Calculated shear modulus, Debye temperature and bulk modulus of crystals of 5 elements

Calculated values of the shear modulus, Debye temperature and bulk modulus follow for 9 crystals of 5 elements. The method is r2SCAN, and the program is GPAW.

```
crystal	structure	shear modulus (GPa)	elastic Debye temperature (K)	bulk modulus (GPa)
ZnBeGaCuS4	I-4	43.8	424.9	88
Zn3Al3As2PS3	Cm	41.7	405.4	78
ZnInCdCuS4	I-4	25.8	282.9	71
Cd2GeSnAsP3	P1	33.4	296.9	67
Al2GaCd3As3Se3	Cm	28.4	269.3	63
Mg3ZnTeSe2S	Amm2	19.1	258.3	50
NaSrLiGeS4	I-4	19.0	299.3	40
Na2CdSnSe3S	Cm	6.8	145.5	32
Na2HgSnSe3S	Cm	6.5	129.4	25
```

Crystals with a higher Debye temperature mostly have a higher bulk modulus as well. Compare NaSrLiGeS4 with ZnInCdCuS4: the Debye temperature is 299.3 K and 282.9 K, so NaSrLiGeS4 has the higher Debye temperature. The bulk modulus of NaSrLiGeS4 (40 GPa) is nevertheless lower than that of ZnInCdCuS4 (71 GPa).